Below you find the minimum direct gap and mean nearest-neighbour distance for 8 crystals of space group P3m1. The numbers are calculated values. We used r2SCAN in the unnamed code.

```
crystal      minimum direct gap (eV)  mean nearest-neighbour distance (Å)
GaB2SbP2                         0.6                               2.1220
Ga6AsP5                          1.4                               2.3702
ZnCd5S6                          1.6                               2.4895
Cd3HgS4                          1.0                               2.5484
Cd4Hg2SeS5                       0.6                               2.5594
MgCd5Se6                         1.3                               2.6351
AlGa5Sb6                         0.5                               2.6552
Cd2Pb2Te3Se                      1.7                               2.8958
```

Sort the crystals by the mean nearest-neighbour distance, and the minimum direct gap shows no clear pattern. Here is a pair with almost the same mean nearest-neighbour distance: MgCd5Se6 at 2.6351 Å, AlGa5Sb6 at 2.6552 Å. The minimum direct gap tells them apart. It is 1.3 eV for MgCd5Se6 and 0.5 eV for AlGa5Sb6. Cd2Pb2Te3Se has the largest mean nearest-neighbour distance in the table, at 2.8958 Å. GaB2SbP2 has the smallest mean nearest-neighbour distance, at 2.1220 Å.